Comparing band gap and electron affinity across films with (110) faces

In this section we compare 14 films with (110) faces. With r2SCAN in GPAW, we calculate their band gap and electron affinity, which the table lists.

```
crystal          crystal structure                     film  band gap (eV)  electron affinity (eV)
GaCuSe2(110)                 I-42d                    5.9 Å            0.9                     4.6
MgSnAs2(110)                 I-42d                   10.8 Å            1.1                     4.3
Al3SbAs2(110)                    –  12 Å, Sb at the surface            0.7                     4.2
AlP(110)               zinc blende                    7.8 Å            1.8                     4.2
Cd3TeSe2(110)               Cmc2_1                    8.7 Å            1.9                     4.0
HgCdTe2(110)                Pmc2_1                    8.0 Å            1.4                     4.0
GaAs(110)              zinc blende                   18.4 Å            1.2                     4.0
AgInTe2(110)                 I-42d                    4.5 Å            2.0                     3.7
Cs2NaInCl6(110)              Fm-3m                   11.1 Å            3.6                     3.6
SiGe(110)              zinc blende          7.9 Å, H-capped            1.5                     3.2
HfO2(110)                 I4_1/amd                    7.0 Å            4.0                     2.2
Sr2SeS(110)                 P4/mmm                    9.3 Å            2.9                     1.8
YN(110)                  rock salt                    6.9 Å            1.2                     1.7
Li2S(110)             antifluorite                   22.1 Å            4.0                     1.7
```

Most crystals follow one pattern here: the larger the band gap, the smaller the electron affinity. Compared with YN(110), AgInTe2(110) goes against the trend. It has a larger band gap, 2.0 eV instead of 1.2 eV, and still its electron affinity of 3.7 eV is larger than the 1.7 eV of YN(110). Taking the 3 crystals that contain arsenic as one group, we obtain a mean electron affinity of 4.2 eV. The other crystals give 3.2 eV.